**A table of films that contain oxygen and their ionisation energy, band gap and electron affinity**

Below are calculated ionisation energy, band gap and electron affinity for 15 films that contain oxygen. The calculations used HSE06@PBE and ran in GPAW. Before these calculations, the structures had been relaxed with r2SCAN.

| crystal | crystal structure | film | ionisation energy (eV) | band gap (eV) | electron affinity (eV) |
|---|---|---|---|---|---|
| In2O3(010) | Pbcn | 8.3 Å | 7.614 | 1.646 | 5.968 |
| SnO2(001) | Fd-3m | 9.0 Å | 7.542 | 2.665 | 4.878 |
| ZnO(110) | P4_2/mnm | 9.8 Å | 7.319 | 2.816 | 4.503 |
| GeSnO4(001) | I4_1/a | 10.7 Å | 9.170 | 3.020 | 6.150 |
| Al2CO(11-20) | P-6m2 | 8.6 Å | 5.728 | 3.292 | 2.436 |
| BSbO4(110) | I4_1/amd | 8.9 Å | 9.498 | 3.369 | 6.129 |
| Zn2SnO4(010) | Pbam | 4.9 Å | 7.525 | 3.420 | 4.105 |
| ZrO2(010) | P2_1/c | 10.4 Å | 4.813 | 3.494 | 1.319 |
| AgReO4(001) | I4_1/a | 11.3 Å | 8.435 | 3.723 | 4.712 |
| NaNO2(100) | Imm2 | 3.5 Å | 7.064 | 4.822 | 2.243 |
| MgTaNbO6(100) | P-42_1m | 7.1 Å | 9.110 | 4.827 | 4.283 |
| SrZrO3(001) | Pnma | 5.8 Å | 6.546 | 4.856 | 1.690 |
| GeSe2O6(010) | P2_1/c | 7.0 Å | 8.603 | 5.013 | 3.590 |
| BaMgC2O6(11-20) | R-3m | 7.5 Å | 7.818 | 5.728 | 2.090 |
| SiO2(110) | C222_1 | 4.4 Å | 9.733 | 7.466 | 2.267 |

The band gap ranges from 1.646 eV for In2O3(010) up to 7.466 eV for SiO2(110). The band gap and the electron affinity tend to move in opposite directions. Where the band gap is larger, the electron affinity is usually smaller. GeSe2O6(010) and ZrO2(010) go against the trend. The band gap is 5.013 eV for GeSe2O6(010) and 3.494 eV for ZrO2(010). But the electron affinity is 3.590 eV for GeSe2O6(010) and 1.319 eV for ZrO2(010), so it is larger for GeSe2O6(010). Likewise, compare AgReO4(001) with Al2CO(11-20). The band gap is 3.723 eV for AgReO4(001) and 3.292 eV for Al2CO(11-20). The electron affinity is 4.712 eV for AgReO4(001) and 2.436 eV for Al2CO(11-20). Here the crystal with the larger band gap has the electron affinity that is larger. Compare BSbO4(110) and Zn2SnO4(010). Their band gap barely differs: 3.369 eV against 3.420 eV. Their electron affinity does: 6.129 eV against 4.105 eV.